Listed here are the density of states near the Fermi level and Fermi velocity of 6 elemental crystals, each value calculated with PBEsol+SOC in GPAW. The crystal structures come from an earlier relaxation with PBE.

```json
[
  {"crystal": "Pd (hcp)", "DOS within 0.2 eV of the Fermi level (states/eV per atom)": 2.35, "mean Fermi velocity (×10⁵ m/s)": 2.28},
  {"crystal": "Pt (hcp)", "DOS within 0.2 eV of the Fermi level (states/eV per atom)": 1.67, "mean Fermi velocity (×10⁵ m/s)": 3.39},
  {"crystal": "Ru (hcp)", "DOS within 0.2 eV of the Fermi level (states/eV per atom)": 0.82, "mean Fermi velocity (×10⁵ m/s)": 6.61},
  {"crystal": "Mo (bcc)", "DOS within 0.2 eV of the Fermi level (states/eV per atom)": 0.63, "mean Fermi velocity (×10⁵ m/s)": 7.70},
  {"crystal": "Sn (I4_1/amd)", "DOS within 0.2 eV of the Fermi level (states/eV per atom)": 0.50, "mean Fermi velocity (×10⁵ m/s)": 12.07},
  {"crystal": "Ag (hcp)", "DOS within 0.2 eV of the Fermi level (states/eV per atom)": 0.29, "mean Fermi velocity (×10⁵ m/s)": 13.17}
]
```

No crystal here has a Fermi velocity above that of Ag (13.17 ×10⁵ m/s) or below that of Pd (2.28 ×10⁵ m/s). If I rank the crystals by Fermi velocity and then by density of states near the Fermi level, the second list is the first one reversed.